The values below were calculated, not measured. They cover density of states near the Fermi level and mean nearest-neighbour distance for 9 films that contain nitrogen and were obtained with PBEsol in VASP 6.6.1.

| crystal | crystal structure | film | DOS within 0.2 eV of the Fermi level (states/eV per atom) | mean nearest-neighbour distance (Å) |
|---|---|---|---|---|
| AlBAsN(010) | Cm | 3.9 Å | 0.46 | 1.67 |
| MgGaN(100) | P4/nmm | 4.8 Å | 0.15 | 1.91 |
| Nb2CN(11-20) | P3m1 | 9.8 Å | 0.56 | 2.01 |
| ZrTiN2(11-20) | R-3m | 6.2 Å | 0.50 | 2.04 |
| Ti2CN(010) | Pmmn | 4.2 Å | 0.40 | 2.06 |
| Ta2NbN3(10-10) | P-62m | 18.0 Å | 0.31 | 2.06 |
| Zr2CN(11-20) | R-3m | 6.5 Å | 0.50 | 2.15 |
| Hf5NbN6(100) | C2/m | 4.7 Å | 0.57 | 2.16 |
| ZrN(001) | rock salt | 15.9 Å | 0.34 | 2.23 |

In density of states near the Fermi level, the table spanned 0.15 states/eV per atom (MgGaN(100)) to 0.57 states/eV per atom (Hf5NbN6(100)). Across these crystals, the mean nearest-neighbour distance showed no clear dependence on the density of states near the Fermi level.